# Table: density, volume per atom and Fermi velocity of crystals that contain manganese

For 10 crystals that contain manganese, the density, volume per atom and Fermi velocity were calculated with PBEsol using Quantum ESPRESSO 7.5, and the results are collected in the table below. No calculation was needed for the mean atomic mass, which is obtained from the formula.

| crystal | mean atomic mass (u) | density (g/cm³) | volume per atom (Å³) | mean Fermi velocity (×10⁵ m/s) |
|---|---|---|---|---|
| MnNiAgGe (F-43m) | 74 | 8.81 | 13.854 | 4.70 |
| MnRh2Sn (Heusler) | 95 | 10.55 | 14.934 | 4.15 |
| Ti2MnRh (P4/mmm) | 63 | 7.82 | 13.460 | 3.32 |
| MnNi2Pt (Cmmm) | 92 | 12.42 | 12.280 | 3.30 |
| MnCo2 (CdI2 type) | 58 | 9.57 | 9.995 | 2.88 |
| MnFeNiPd (P3m1) | 69 | 10.07 | 11.377 | 2.70 |
| Mn2NiCu (R3m) | 58 | 9.12 | 10.562 | 2.42 |
| MnCr2Co (P3m1) | 54 | 8.46 | 10.695 | 2.29 |
| Mn2FeCo (Immm) | 56 | 8.67 | 10.761 | 2.25 |
| MnCo3 (P4/mmm) | 58 | 8.71 | 11.041 | 2.12 |

- Crystals with a higher Fermi velocity tend to have a higher mean atomic mass as well, although the trend is not perfect.
- Compare MnCr2Co with MnCo3: MnCr2Co has the higher Fermi velocity (2.29 ×10⁵ m/s against 2.12 ×10⁵ m/s) but the lower mean atomic mass (54 u against 58 u).
- Ti2MnRh and MnNi2Pt have nearly the same Fermi velocity (3.32 ×10⁵ m/s and 3.30 ×10⁵ m/s), but clearly different values of mean atomic mass: 63 u and 92 u.